Calculated values of band gaps for crystals that contain selenium

For 12 crystals that contain selenium, we calculated the band gaps with LDA, using Quantum ESPRESSO 7.5. The results are given below. The geometries entering these calculations had been relaxed with PBEsol. The mean atomic mass follows from the formula alone and does not depend on the calculations.

```
crystal       structure  band gap (eV)  mean atomic mass (u)
MgZnCd2Se2S2       P3m1          1.181                  67.1
Pb2TeSe            R-3m          0.388                 155.2
Zr3HfSe8           Cmmm          0.000                  90.3
Hg2SeS               Cm          0.000                 128.1
MgSe          rock salt          1.653                  51.6
Na3PSe2S2          P2_1          1.339                  40.3
LiSiBSe4            I-4          2.544                  51.7
Al2SeS           Pmn2_1          1.659                  41.2
NaBiTeSe           P3m1          0.755                 109.6
Y4TeSeO4           Cmmm          1.543                  62.6
CuSbSe2            P3m1          0.000                  85.8
ZnPbTeSe            R3m          0.000                 119.8
```

Where the band gap is larger, the mean atomic mass is usually lower. The trend does not hold for LiSiBSe4 and Na3PSe2S2. Although the band gap of LiSiBSe4 is larger (2.544 eV compared with 1.339 eV), its mean atomic mass is higher, at 51.7 u against 40.3 u.